This table covers 9 crystals of two elements. For each, it gives the product of resistivity and mean free path, Drude plasma energy and mean nearest-neighbour distance, calculated with PBE in VASP.

| crystal | resistivity × mean free path (×10⁻¹⁶ Ω m²) | Drude plasma energy (eV) | mean nearest-neighbour distance (Å) |
|---|---|---|---|
| IrRu3 (Cu3Au type) | 4.229 | 9.411 | 2.70 |
| CoTc (C2/m) | 5.765 | 5.853 | 2.53 |
| VW (P4/mmm) | 6.955 | 6.434 | 2.67 |
| SnPb (P4/mmm) | 8.421 | 8.835 | 3.48 |
| In3Cu (P4/mmm) | 8.838 | 8.385 | 2.96 |
| LaHg (CsCl type) | 11.112 | 4.439 | 3.39 |
| NiPb2 (Pnnm) | 12.652 | 5.135 | 2.64 |
| Zr3Ti (Imm2) | 13.370 | 3.606 | 3.07 |
| TiFe (CsCl type) | 20.411 | 3.640 | 2.56 |

The Drude plasma energy does not follow the mean nearest-neighbour distance in any clear way here. Compare IrRu3 and VW. Their mean nearest-neighbour distances, 2.70 Å and 2.67 Å, are almost equal. Their Drude plasma energies, 9.411 eV and 6.434 eV, are clearly different. For mean nearest-neighbour distance, SnPb stands at the top with 3.48 Å. CoTc stands at the bottom with 2.53 Å.